The calculations used PBE as implemented in CP2K 2026.2. They were carried out for 10 crystals that contain bismuth. The table gives the resulting formation energy and minimum optical phonon frequency.

```
crystal     structure  formation energy (eV/atom)  min. optical phonon at Γ (cm⁻¹)
Ca2TaBiO6      P4/mmm                      -2.165                             -230
La2Al3BiO9       Cmmm                      -2.788                              -95
LaReBiSb       I4/mmm                       0.011                              -89
Bi4As          I4/mmm                       0.207                              -34
Ba3BiAs      P6_3/mmc                      -0.883                              -32
Bi5Sb3            R3m                       0.001                               29
AlBiSb2         P-4m2                       0.096                               39
AlBiAsP          P3m1                      -0.129                               41
Au2SnBi         P-6m2                      -0.097                               54
Ca4AlBi          P4mm                      -0.396                               68
```

A crystal's minimum optical phonon frequency gives no clear hint of its formation energy in this set. The highest formation energy in the table belongs to Bi4As, with 0.207 eV/atom. The lowest belongs to La2Al3BiO9, with -2.788 eV/atom. The mean formation energy is 0.036 eV/atom for the 3 crystals that contain antimony. For the rest it is -0.893 eV/atom. In the table, a minus sign marks a frequency as imaginary. Any imaginary frequency means the structure is not stable as given.